The distance to the site's neighbours and density of states near the Fermi level of point defects in crystals that contain platinum

Here we collect calculated values of the distance to the site's neighbours and density of states near the Fermi level for 17 point defects in crystals that contain platinum. Every value comes from PBE calculations run in GPAW.

| crystal | crystal structure | defect | mean distance to neighbours (Å) | DOS within 0.4 eV of the Fermi level (states/eV per atom) |
|---|---|---|---|---|
| Fe2Ni3Pt3 | P4mm | 8.33% Cu | 2.64 | 0.9 |
| CaPt2 | cubic Laves | Hf-doped, cell of 24 atoms | 3.18 | 0.6 |
| AgPt3 | Cu3Au type | Au-doped, cell of 32 atoms | 2.84 | 0.9 |
| Pt3SiGe | Cmcm | Sb-doped, cell of 30 atoms | 2.69 | 0.3 |
| Cu3PtSn4 | P2/m | 16.7% Zn | 2.76 | 0.4 |
| NiPt3Si4 | Pm | 16.7% Ga | 2.67 | 0.4 |
| BaPt5 | P6/mmm | 25% La, −1.5% biaxial strain in the (0001) plane | 3.39 | 0.7 |
| Ga2Pt | I4/mmm | Pb-doped, −0.8% biaxial strain in the (001) plane, cell of 24 atoms | 2.74 | 0.4 |
| PdPtSi2 | Pmc2_1 | 25% Sn, +2.4% biaxial strain in the (010) plane | 2.80 | 0.3 |
| Ni2Pt | P-3m1 | 25% Ag, −3% biaxial strain in the (0001) plane | 2.71 | 1.2 |
| Fe2Pd3Pt3 | P4mm | 25% Cu | 2.76 | 1.0 |
| PtBi2 | P31m | 16.7% Pb | 2.92 | 0.4 |
| PtSi | Pnma | 25% Ag | 2.76 | 0.3 |
| NiPtGe | I-4m2 | 20% Zn | 2.65 | 0.4 |
| Al6NiPt3 | P3m1 | 16.7% Hg | 2.67 | 0.3 |
| NiPt4Si5 | P3m1 | 6.67% Al | 2.59 | 0.4 |
| Fe3Ni3Pt2 | P-4m2 | 16.7% Ga | 2.66 | 0.9 |

The largest distance to the site's neighbours in the table belongs to BaPt5 with 25% La, at 3.39 Å, and the smallest to NiPt4Si5 with 6.67% Al, at 2.59 Å. Knowing the density of states near the Fermi level of a crystal here tells us little about its distance to the site's neighbours.